# Debye temperature and Fermi velocity, computed for crystals with the half-Heusler structure

Listed are 8 crystals with the half-Heusler structure. For each, Debye temperature and Fermi velocity were calculated with PBEsol, using the unnamed code.

```
crystal  elastic Debye temperature (K)  mean Fermi velocity (×10⁵ m/s)
VNiSi                              526                           1.445
InAuSn                             153                          10.661
TaNiSi                             382                           3.859
InAgAu                              48                          11.267
InNiSb                             263                           7.487
NbNiSi                             461                           3.162
MgCuBi                             247                           7.727
VPtSi                              289                           3.533
```

Among the crystals listed, Debye temperature is highest for VNiSi and lowest for InAgAu, with 526 K and 48 K respectively. Debye temperature and Fermi velocity tend to move in opposite directions across the table.

The tendency does not hold for TaNiSi compared with VPtSi. Although TaNiSi has the higher Debye temperature (382 K, against 289 K for VPtSi), its Fermi velocity of 3.859 ×10⁵ m/s is higher than the 3.533 ×10⁵ m/s of VPtSi. For VNiSi 526 K, NbNiSi 461 K, TaNiSi 382 K, where only one element changes down its group, each step lowers Debye temperature. The 4 crystals that contain silicon have a mean Debye temperature of 414 K. For the others, the mean is 178 K.